The table below lists the mean nearest-neighbour distance, effective electron mass and effective hole mass of 10 single layers that contain selenium, which I calculated with PBE+D3(BJ) in GPAW.

```
crystal	mean nearest-neighbour distance (Å)	electron mass (mₑ)	hole mass (mₑ)
Cu2WSe2S2	2.30	1.170	0.51
Mo4Se5S3	2.45	0.659	0.64
PtSnSeS3	2.45	0.491	0.49
Zr2Se3S	2.62	0.361	0.18
ZrSe2	2.69	0.338	0.17
In4Te2SeS	2.70	0.207	0.26
In6TeSe4S	2.68	0.190	0.30
InSbSe3	2.77	0.142	0.38
Bi3SbTe3Se3	2.91	0.106	0.47
BiAsTeSe2	2.83	0.096	0.65
```

The smallest mean nearest-neighbour distance belonged to Cu2WSe2S2 (2.30 Å) and the largest mean nearest-neighbour distance to Bi3SbTe3Se3 (2.91 Å). Crystals with a larger mean nearest-neighbour distance mostly had a smaller effective electron mass. ZrSe2 and In6TeSe4S did not fit this. The mean nearest-neighbour distance of ZrSe2 was larger (2.69 Å against 2.68 Å), but its effective electron mass was larger, 0.338 mₑ against 0.190 mₑ.